Calculations with MACE-MPA-0 in MACE 0.3.16 yield the volume per atom and density for 17 crystals that contain oxygen. These values make up the table. The mean atomic mass in the table comes from the chemical formula, not from the calculations.

| crystal | structure | volume per atom (Å³) | mean atomic mass (u) | density (g/cm³) |
|---|---|---|---|---|
| Mg2ZnO3 | I4/mmm | 9.85 | 27.0 | 4.6 |
| LiAsO2 | R-3m | 11.10 | 28.5 | 4.3 |
| MgZn3O4 | Cm | 12.34 | 35.6 | 4.8 |
| Sr2ZrGeO6 | Amm2 | 13.55 | 43.5 | 5.3 |
| Y2O3 | R-3c | 14.95 | 45.2 | 5.0 |
| WGeO5 | Pmma | 11.35 | 48.1 | 7.0 |
| Sr2MgIrO6 | Fm-3m | 12.70 | 48.8 | 6.4 |
| Y3TaO7 | Cmcm | 13.55 | 50.9 | 6.2 |
| AgSbO3 | P4/mbm | 12.61 | 55.5 | 7.3 |
| InCdCuO3 | P3m1 | 12.88 | 56.5 | 7.3 |
| WO3 | P-42_1m | 14.47 | 58.0 | 6.7 |
| GaCd2AgO4 | I-42m | 15.57 | 58.3 | 6.2 |
| BaSr3Ta2In2O12 | I4mm | 14.39 | 59.2 | 6.8 |
| BaNaRePbO6 | F-43m | 14.51 | 65.0 | 7.4 |
| Y2TeO2 | I4/mmm | 19.27 | 67.5 | 5.8 |
| EuBi2ClO4 | P4/mmm | 17.83 | 83.7 | 7.8 |
| Gd2BiO2 | I4/mmm | 21.17 | 111.1 | 8.7 |

Where the mean atomic mass is higher, the volume per atom is usually larger too. One exception is InCdCuO3. Its mean atomic mass of 56.5 u exceeds the 45.2 u of Y2O3, but its volume per atom (12.88 Å³) is smaller than that of Y2O3 (14.95 Å³).

Of the crystals in the table, 3 contain magnesium. Their volume per atom averages 11.63 Å³, against 14.80 Å³ for the others. The volume per atom ranges from 9.85 Å³ for Mg2ZnO3 to 21.17 Å³ for Gd2BiO2.